The table below lists the formation energy and lattice parameter b of 13 crystals of space group C222 that contain oxygen, all of which were calculated with SevenNet-l3i5 in SevenNet 0.13.0.

| crystal | formation energy (eV/atom) | b (Å) |
|---|---|---|
| HfSi3O8 | −2.6617 | 9.0434 |
| SnC2O6 | −0.8551 | 9.1317 |
| Ti2GeO6 | −2.5496 | 9.7886 |
| Ge2SnO6 | −1.4546 | 9.8829 |
| HfTi3O8 | −3.1632 | 9.9696 |
| ZrTi3O8 | −3.1014 | 10.0628 |
| Hf2TiO6 | −3.1883 | 10.3902 |
| ZrHfNb2O8 | −2.8809 | 10.4535 |
| Zr2HfTiO8 | −3.3001 | 10.5434 |
| Zr3TiO8 | −3.2440 | 10.6035 |
| Zr3HfO8 | −3.3887 | 10.7713 |
| Y2TaNbO8 | −3.0889 | 11.1955 |
| LaScTa2O8 | −3.1528 | 11.5904 |

- Crystals with a higher formation energy tend to have a smaller lattice parameter b, although the trend is not strict.
- One pair that departs from this trend is Y2TaNbO8 and Hf2TiO6. Although the formation energy of Y2TaNbO8 is higher (−3.0889 eV/atom compared with −3.1883 eV/atom), its lattice parameter b of 11.1955 Å is larger than the 10.3902 Å found for Hf2TiO6.
- The lattice parameter b spans a range from 9.0434 Å for HfSi3O8 up to 11.5904 Å for LaScTa2O8.